The table below lists the band gaps of 9 crystals that contain scandium, calculated with LAK in VASP 6.6.1. The starting point for these calculations was a set of structures already relaxed with PBEsol. The mean atomic mass listed in the table follows from the formula of each crystal and does not depend on the calculations.

```
crystal             band gap (eV)  mean atomic mass (u)
Sc4Sb3P (Pm-3m)              0.00                 72.01
La3ScC (Pm-3m)               0.00                 94.74
Sc2Hf2CuAg3 (I4mm)           0.00                104.26
ScIn3 (Cu3Au type)           0.00                 97.35
YSc2InN4 (I4/mmm)            1.21                 43.71
YScInN3 (Cmcm)               1.22                 48.45
ScNbPb2O6 (P4/mmm)           1.94                 64.83
ScGaB2N4 (Amm2)              2.62                 24.04
ScAlN2 (R3m)                 3.69                 24.99
```

For the 4 crystals that contain nitrogen, the mean band gap is 2.19 eV, and for all the others it is 0.39 eV. On the whole, crystals with a larger band gap tend to have a lower mean atomic mass, although the trend is not without exceptions. The tendency does not hold for ScNbPb2O6 and YSc2InN4. With a larger band gap (1.94 eV against 1.21 eV), ScNbPb2O6 still has a higher mean atomic mass (64.83 u against 43.71 u).